Results for crystals of space group P4/mmm: density and volume per atom

The table below lists the density and volume per atom of 15 crystals of space group P4/mmm, all calculated with PBEsol in Quantum ESPRESSO 7.5.

```
crystal    density (g/cm³)  volume per atom (Å³)
Ba2ZrHfO6              7.3                14.536
CsNb2InO7              5.5                15.049
Ca2SeO                 3.6                20.161
Mg2HfSnO6              5.7                12.927
MgTiPd2                7.6                15.667
Ca2ZnCdO4              5.4                12.484
K4NiPtH4               3.6                19.123
RbNaF2                 3.3                18.442
NiCu9Pt2              11.9                11.881
Sr2TiPbO6              6.5                13.428
TaO2F                  6.4                15.131
Sr2NbGaO6              5.8                12.376
CsNaCl2                2.8                34.200
CsKCl2                 2.8                36.418
Ti2AlRu                6.3                14.783
```

- A larger volume per atom and a lower density tend to go together in these crystals, even if not every crystal fits the pattern.
- One exception is worth pointing out: MgTiPd2 has a larger volume per atom than Ca2ZnCdO4 (15.667 Å³ against 12.484 Å³), but its density is higher, 7.6 g/cm³ compared with 5.4 g/cm³.
- Although the atoms of MgTiPd2 take up more room than those of Ca2ZnCdO4, MgTiPd2 is the denser crystal. This is because its mean atomic mass is higher, 71.3 u compared with 40.2 u. Density depends only on these two quantities, so the heavier atoms more than make up for the larger volume.
- Ba2ZrHfO6 and Sr2NbGaO6 likewise do not follow this pattern. With 14.536 Å³, Ba2ZrHfO6 has a larger volume per atom than Sr2NbGaO6, which has 12.376 Å³, but the density of Ba2ZrHfO6 (7.3 g/cm³) is higher than that of Sr2NbGaO6 (5.8 g/cm³).
- The higher density of Ba2ZrHfO6 compared with Sr2NbGaO6 comes from its heavier atoms, with a mean atomic mass of 64.0 u against 43.4 u. This is enough to overcome the larger volume per atom of Ba2ZrHfO6, because density is simply mass per atom divided by volume per atom.
- If we separate out the 3 crystals that contain caesium, their volume per atom averages 28.556 Å³, against 15.078 Å³ for the others.